Below you will find 9 zinc vacancies in crystals that contain oxygen, together with their maximum atomic spin moment, defect formation energy and maximum gap near the Fermi level. These numbers were calculated using VASP and r2SCAN.

```
crystal    crystal structure                                      defect  max. spin moment of an atom (μB)  defect formation energy (eV)  max. gap near the Fermi level (eV)
Zn2CdO3               P6_3mc  Zn vacancy (site 1 of 2), cell of 47 atoms                             0.375                          5.87                                 0.5
MgZn7O8                 Amm2  Zn vacancy (site 2 of 4), cell of 31 atoms                             0.363                          6.04                                 1.4
MgZn2O3               P6_3mc  Zn vacancy (site 1 of 2), cell of 47 atoms                             0.409                          6.14                                 1.7
Na2Zn2O3              P2_1/c                Zn vacancy, cell of 27 atoms                             0.324                          5.20                                 1.8
MgZnO2                  R-3m                Zn vacancy, cell of 31 atoms                             0.275                          5.38                                 3.1
TiZnO3                   R-3                Zn vacancy, cell of 39 atoms                             0.144                          6.52                                 3.4
Ti2ZnCdO6                 R3                Zn vacancy, cell of 39 atoms                             0.133                          6.45                                 3.5
ZnN2O6                  Pa-3                Zn vacancy, cell of 35 atoms                             0.113                          6.38                                 3.6
ZnSiO3                   R32                Zn vacancy, cell of 39 atoms                             0.230                          5.05                                 3.9
```

In most cases, a crystal whose maximum gap near the Fermi level is larger has a smaller maximum atomic spin moment. Not every pair follows this. The maximum atomic spin moment of the Zn vacancy in ZnSiO3 (0.230 μB) is larger than that of the Zn vacancy in Ti2ZnCdO6 (0.133 μB), even though the Zn vacancy in ZnSiO3 has a larger maximum gap near the Fermi level, 3.9 eV against 3.5 eV. The 3 crystals that contain magnesium have a mean maximum atomic spin moment of 0.349 μB, while the rest have a mean of 0.220 μB. Of the crystals in the table, the Zn vacancy in MgZn2O3 has the largest maximum atomic spin moment, at 0.409 μB, and the Zn vacancy in ZnN2O6 has the smallest, at 0.113 μB.

We treat the defects as neutral, and the energies assume that atoms are exchanged with the pure elements.